# Crystals of space group I-4m2: calculated elastic constant C44 and density

This screening covered 10 crystals of space group I-4m2. Their elastic constant C44 and density were computed with PET-OMAD-S in UPET and are collected in the table.

| crystal | C44 (GPa) | density (g/cm³) |
|---|---|---|
| In3As2N | 35.1 | 6.0 |
| Ga5SbAs2P2 | 47.0 | 5.0 |
| In2BSb3 | 27.7 | 5.9 |
| Al7SbAs6 | 45.6 | 3.8 |
| Ga2InSb3 | 29.9 | 5.6 |
| Zn2CdSe2S | 32.2 | 5.2 |
| Al3AsN2 | 85.0 | 3.7 |
| Zn4BeTe5 | 33.3 | 5.6 |
| SrZnCuGe2 | 30.2 | 6.4 |
| Ga3SbP2 | 46.0 | 4.8 |

In this set, a higher density generally comes with a lower elastic constant C44, although the relation is not strict. Compare In3As2N and Ga2InSb3. The density of In3As2N (6.0 g/cm³) is higher than that of Ga2InSb3 (5.6 g/cm³), but the elastic constant C44 of In3As2N (35.1 GPa) is higher than that of Ga2InSb3 (29.9 GPa). Likewise, Ga5SbAs2P2 has a higher density than Al7SbAs6 (5.0 g/cm³ and 3.8 g/cm³), and yet the elastic constant C44 is higher for Ga5SbAs2P2, with 47.0 GPa as opposed to 45.6 GPa for Al7SbAs6.